We calculated maximum gap near the Fermi level and maximum atomic spin moment for 11 point defects in crystals that contain aluminium with PBE0@PBE in GPAW 26.7.0, and the results are collected in the table below. We did not relax the structures in this step. That had already been done with PBEsol.

```
crystal,crystal structure,defect,max. gap near the Fermi level (eV),max. spin moment of an atom (μB)
Al2B3N5,C2,"N vacancy (site 2 of 3), cell of 29 atoms",2.3,0.1
Al4CO4,Cmc2_1,"N-doped, cell of 36 atoms",2.7,0.2
Al2O3,R-3c,"N-doped, cell of 40 atoms",4.3,0.3
AlPO4,I-4,"Pb-doped, −1% biaxial strain in the (001) plane, cell of 48 atoms",4.3,0.2
KAlF4,P4/mbm,"F interstitial, cell of 25 atoms",5.6,0.5
AlGaCl6,–,"Pb-doped, sheet, cell of 32 atoms",3.1,0.2
Al2TeSe,–,"As-doped, sheet, cell of 36 atoms",1.4,0.2
LiAlO2,P4_12_12,"Al vacancy, cell of 31 atoms",4.1,0.4
Al3GaO6,Cm,"P-doped, cell of 30 atoms",2.6,0.2
RbKAl2F8,Cmmm,"Ge-doped, cell of 24 atoms",4.8,0.3
AlBO3,R-3c,"Ge-doped, cell of 40 atoms",4.2,0.3
```

Sorting by maximum atomic spin moment mostly sorts by maximum gap near the Fermi level as well: crystals with a larger maximum atomic spin moment generally show a larger maximum gap near the Fermi level. The Al vacancy in LiAlO2 goes against this: its maximum atomic spin moment is larger than that of Pb-doped AlPO4 (0.4 μB against 0.2 μB), yet its maximum gap near the Fermi level is smaller (4.1 eV against 4.3 eV). The F interstitial in KAlF4 comes out on top for maximum gap near the Fermi level with 5.6 eV, while As-doped Al2TeSe sits at the bottom with 1.4 eV.